The shear modulus, maximum zone-centre phonon frequency without LO shift, minimum optical phonon frequency and Debye temperature of crystals of space group Pmmm from calculations

We use SevenNet with SevenNet-l3i5 to calculate the shear modulus, maximum zone-centre phonon frequency without LO shift, minimum optical phonon frequency and Debye temperature of 8 crystals of space group Pmmm. The table shows the results.

```
crystal    shear modulus (GPa)  max. phonon at Γ, no LO shift (cm⁻¹)  min. optical phonon at Γ (cm⁻¹)  elastic Debye temperature (K)
InCuAgPt                  27.1                                 173.7                             72.0                          198.3
GaCuAgPt                  30.3                                 191.5                             66.6                          216.4
FeCoAuPd                  55.1                                 214.3                           -102.6                          294.3
AlCuAgPt                  40.0                                 235.4                             79.9                          260.5
CoNiIrW                   97.5                                 258.7                             79.2                          353.5
CoNiRu2                   89.7                                 265.8                             34.3                          417.3
Al8Co3Ni5                 52.7                                 329.8                             92.4                          435.7
Nb3VO8                    59.3                                 580.1                            -89.8                          490.5
```

At 490.5 K, the Debye temperature of Nb3VO8 is the highest Debye temperature in the table. The lowest Debye temperature belongs to InCuAgPt, with 198.3 K. Crystals with a higher maximum zone-centre phonon frequency without LO shift tend to have a higher Debye temperature as well. Compared with FeCoAuPd, AlCuAgPt goes against the trend. It has a higher maximum zone-centre phonon frequency without LO shift, 235.4 cm⁻¹ instead of 214.3 cm⁻¹, and still its Debye temperature of 260.5 K is lower than the 294.3 K of FeCoAuPd. The series AlCuAgPt 260.5 K, GaCuAgPt 216.4 K, InCuAgPt 198.3 K replaces one element by the next one down its group, and each step lowers the Debye temperature.

The table reports imaginary frequencies with a minus sign. Such a frequency tells us that this form of the structure is not stable.